## Computed defect formation energy, maximum shift of a host atom and outward shift of the neighbours across magnesium vacancies in crystals that contain oxygen

Here are 12 magnesium vacancies in crystals that contain oxygen, with their defect formation energy, maximum shift of a host atom and outward shift of the neighbours as calculated with MACE-MPA-0 using MACE.

```
crystal    crystal structure                                                                  defect  defect formation energy (eV)  max. shift of a host atom (Å)  mean outward shift of neighbours (Å)
Mg2P2O7                 C2/m                                            Mg vacancy, cell of 32 atoms                          8.47                            0.8                                 0.379
Mg2ZnHgO4               Amm2                                            Mg vacancy, cell of 31 atoms                          6.42                            0.7                                 0.286
MgZn3O4                   Cm                              Mg vacancy (site 1 of 2), cell of 31 atoms                          6.93                            0.3                                 0.177
MgTiAl2O6              P-3m1                                            Mg vacancy, cell of 39 atoms                          9.10                            0.2                                 0.173
MgZnO2                 I-42d  Mg vacancy, +0.75% biaxial strain in the (001) plane, cell of 31 atoms                          6.99                            0.2                                 0.172
MgGaInO4                 R3m                                            Mg vacancy, cell of 27 atoms                          8.14                            0.2                                 0.153
Mg3ZnO4                 R-3m                              Mg vacancy (site 2 of 2), cell of 31 atoms                          6.42                            0.1                                 0.113
Mg5ZnO6                 P2/m                              Mg vacancy (site 2 of 3), cell of 23 atoms                          7.10                            0.1                                 0.109
Mg6SO5                  P2/m                              Mg vacancy (site 2 of 4), cell of 23 atoms                          3.92                            0.2                                 0.095
MgGa2O4                 Imma                                            Mg vacancy, cell of 27 atoms                          8.47                            0.1                                 0.086
Mg4SiGeO8               P3m1                              Mg vacancy (site 2 of 2), cell of 27 atoms                          9.20                            0.1                                 0.076
MgZnGe2O6                 R3                                            Mg vacancy, cell of 39 atoms                          7.60                            0.2                                 0.069
```

The Mg vacancy in Mg2P2O7 tops the list for outward shift of the neighbours with 0.379 Å, while the Mg vacancy in MgZnGe2O6 comes last with 0.069 Å. Where the outward shift of the neighbours is larger, the maximum shift of a host atom is mostly larger too. Not every pair fits. With an outward shift of the neighbours of 0.113 Å, the Mg vacancy in Mg3ZnO4 is ahead of the Mg vacancy in MgZnGe2O6 at 0.069 Å, but its maximum shift of a host atom of 0.1 Å is smaller than the 0.2 Å of the Mg vacancy in MgZnGe2O6.

All defects here are neutral, and their energies refer to atoms exchanged with the pure elements.